Calculated band gaps: crystals of two elements

Here 10 crystals of two elements are listed with band gaps. These values were calculated in GPAW with r2SCAN+D3(BJ). The crystal structures had been relaxed beforehand with PBEsol. Mean atomic masses come from the chemical formula alone.

```
crystal    structure  band gap (eV)  mean atomic mass (u)
ZnO         wurtzite           1.23                    41
CsBr       CsCl type           5.35                   106
Ga2Te5          I4/m           1.03                   111
Li3N          P6/mmm           1.48                     9
Cu3Se2       P-42_1m           0.00                    70
InN      zinc blende           0.00                    64
SnS2          rutile           0.00                    61
GaP         wurtzite           1.81                    50
SrBi3     Cu3Au type           0.00                   179
Al2Ga           C2/m           0.00                    41
```

No clear link between the band gap and the mean atomic mass appears in these data.